A table of films with (010) faces with their ionisation energy and minimum direct gap

Each row is one of 14 films with (010) faces. The ionisation energy and minimum direct gap come from calculations with PBE. The program was GPAW.

\begin{tabular}{lrrrr}
\hline
crystal & crystal structure & film & ionisation energy (eV) & minimum direct gap (eV) \\
\hline
Ca4LiGaAs4(010) & Cm & 8.5 Å & 3.814 & 0.468 \\
Sc2AlIn2N5(010) & Imm2 & 9.2 Å & 4.180 & 1.039 \\
Na2Te(010) & Pnma & 9.6 Å & 4.219 & 1.656 \\
ZnSb(010) & Pbca & 11.7 Å & 4.343 & 0.705 \\
GeSnSb2Te5(010) & Cm & 12.4 Å & 4.548 & 0.579 \\
GeSn(010) & P2\_1/m & 6.6 Å, H-capped & 4.656 & 0.987 \\
ZnAs(010) & Pbca & 11.0 Å & 4.731 & 0.994 \\
BiSb3Te4S2(010) & Cm & 4.2 Å & 4.809 & 1.569 \\
GaIn2Sb2As(010) & Cm & 4.5 Å & 4.930 & 1.452 \\
Al3SbAsP(010) & Imm2 & 8.2 Å & 4.951 & 1.113 \\
Zn2Cd3TeSe4(010) & Cm & 4.3 Å & 5.694 & 2.024 \\
Zn4SeS3(010) & Cm & 9.8 Å & 5.956 & 2.163 \\
ZrSiN2O(010) & Cc & 8.6 Å & 5.979 & 2.524 \\
BaCl2(010) & Pnma & 4.7 Å & 7.856 & 5.734 \\
\hline
\end{tabular}

The highest ionisation energy belongs to BaCl2(010), with 7.856 eV. The lowest ionisation energy belongs to Ca4LiGaAs4(010), with 3.814 eV. Crystals with a higher ionisation energy tend to have a larger minimum direct gap as well. The rule is not strict. ZnAs(010) is an exception. Its ionisation energy is higher than that of Na2Te(010) (4.731 eV against 4.219 eV). Yet its minimum direct gap is smaller: 0.994 eV against 1.656 eV.